Density of states near the Fermi level and lattice parameter a of crystals of space group P3m1 that contain platinum

Each row is one of 10 crystals of space group P3m1 that contain platinum. The columns give the density of states near the Fermi level and lattice parameter a. These are calculated values, obtained with LDA in SIESTA.

```
crystal    DOS within 0.2 eV of the Fermi level (states/eV per atom)  a (Å)
CoNiPt2                                                        1.172   2.65
Co5CuPt2                                                       0.869   2.58
FeNiPt                                                         0.860   2.62
PtMoTeSe3                                                      0.569   3.44
PtW2S6                                                         0.369   3.18
PtTeSe                                                         0.347   3.89
Pt3Te2Se4                                                      0.327   3.85
Pt3TeSe5                                                       0.308   3.79
Pt3Se5S                                                        0.234   3.70
Al3NiPt                                                        0.203   4.08
```

Crystals with a larger lattice parameter a mostly have a lower density of states near the Fermi level. There are exceptions. The trend does not hold for PtTeSe and Pt3Se5S. Lattice parameter a: 3.89 Å for PtTeSe, 3.70 Å for Pt3Se5S. Density of states near the Fermi level: 0.347 states/eV per atom for PtTeSe, 0.234 states/eV per atom for Pt3Se5S. So PtTeSe has the larger lattice parameter a, but its density of states near the Fermi level is higher. The highest density of states near the Fermi level belongs to CoNiPt2 (1.172 states/eV per atom). The lowest density of states near the Fermi level belongs to Al3NiPt (0.203 states/eV per atom).